The table lists the calculated formation energies of 13 crystals of space group C2/m that contain tin, obtained at the PBE level with GPAW. The average atomic mass came from the formula alone, not from the calculations.

```
crystal     mean atomic mass (u)  formation energy (eV/atom)
Li2Au3Sn                   120.6                       -0.42
SnPb5Se2S4                 120.1                       -0.52
Ni3Au2Sn2                  115.3                       -0.02
Sn6Se5S                     94.9                       -0.42
Ni3Sn2Sb2                   93.9                       -0.19
Ge2Sn                       88.0                        0.03
Ge4Sn                       81.8                        0.03
Ni3Cu2Sn2                   77.2                        0.07
CoNiCu4Sn2                  76.2                        0.01
Ge4Sn3S7                    62.2                       -0.29
CdSnO3                      55.8                       -1.34
Sr2ZrSnO6                   48.1                       -2.77
Ti5SnC6                     35.8                       -0.38
```

At one end of the range was Ni3Cu2Sn2, with a formation energy of 0.07 eV/atom. At the other was Sr2ZrSnO6, with -2.77 eV/atom. The formation energies did not follow the mean atomic masses in any evident way.